Crystals of space group Ima2 that contain phosphorus compared by lattice parameter a, density and band gap

Listed are 6 crystals of space group Ima2 that contain phosphorus together with their lattice parameter a, density and band gap. The values were calculated in the unnamed plane-wave code with PBE. While the other quantities are calculated, the mean atomic mass is fixed by the chemical formula.

\begin{tabular}{lrrrr}
\hline
crystal & a (Å) & density (g/cm³) & mean atomic mass (u) & band gap (eV) \\
\hline
AlIn3P2N2 & 7.591 & 4.93 & 57.7 & 0.0 \\
Ga2SbP & 8.292 & 4.81 & 73.0 & 0.0 \\
K2MnPI & 6.696 & 2.80 & 58.2 & 0.3 \\
K2NaAlAsP & 6.415 & 2.41 & 39.0 & 1.2 \\
AlInP2 & 8.098 & 3.60 & 50.9 & 1.5 \\
GaAlP2 & 7.789 & 3.15 & 39.7 & 1.6 \\
\hline
\end{tabular}

A tendency can be seen for the lattice parameter a to be larger in those crystals whose density is higher. AlIn3P2N2 and AlInP2 illustrate that the relation is not strict: AlIn3P2N2 has the higher density of the two (4.93 g/cm³ against 3.60 g/cm³), yet the smaller lattice parameter a (7.591 Å against 8.098 Å). Of all entries, the lattice parameter a is largest for Ga2SbP and smallest for K2NaAlAsP, the values being 8.292 Å and 6.415 Å respectively.

These results do not indicate whether every crystal listed can be prepared. Some of them have not been made and exist only in calculations.